## Mean nearest-neighbour distance, work function, band gap and surface energy of films that contain sulfur

The table below lists 13 films that contain sulfur with their mean nearest-neighbour distance, work function, band gap and surface energy, all of them calculated with r2SCAN in the unnamed plane-wave code.

```
crystal            crystal structure    film  mean nearest-neighbour distance (Å)  work function (eV)  band gap (eV)  surface energy (J/m²)
ThS(110)                   rock salt   6.0 Å                                2.801                 3.0            0.0                  1.280
Sn2SeS(11-20)                   R-3m   6.3 Å                                2.770                 4.1            0.0                  0.500
Sc3S2(11-20)                    R-3m   7.1 Å                                2.497                 3.1            0.0                  1.235
CuSiAsS(11-20)                   R3m   5.6 Å                                2.212                 5.4            0.0                  0.670
Nb3S4(0001)                   P6_3/m   8.4 Å                                2.426                 4.4            0.0                  1.221
NbS(11-20)                 NiAs type   6.5 Å                                2.424                 3.9            0.0                  1.024
LuS(10-10)                 NiAs type  15.7 Å                                2.689                 3.8            0.0                  0.963
TaNb3S8(100)                    Cmmm  12.7 Å                                2.383                 5.1            0.0                  0.411
Cd4TeS3(11-20)                  R-3m   5.8 Å                                2.708                 5.0            0.0                  0.711
MgHgS2(110)                   P4/mmm  16.3 Å                                2.640                 4.9            0.0                  0.326
Zr2S(11-20)                CdI2 type  14.1 Å                                2.557                 3.3            0.0                  1.744
CoSbS(100)                    Pmn2_1   9.0 Å                                2.263                 4.9            0.0                  1.228
Sr2CoCu2S2O2(100)             I4/mmm   7.6 Å                                2.207                 3.8            0.0                  0.798
```

Of all the crystals here, the surface energy is highest for Zr2S(11-20) (1.744 J/m²) and lowest for MgHgS2(110) (0.326 J/m²). Looking across the table, a higher surface energy tends to come with a smaller work function. The tendency does not hold for every pair. CoSbS(100) has the higher surface energy (1.228 J/m² against 0.798 J/m² for Sr2CoCu2S2O2(100)), yet its work function of 4.9 eV is larger than that of Sr2CoCu2S2O2(100), at 3.8 eV.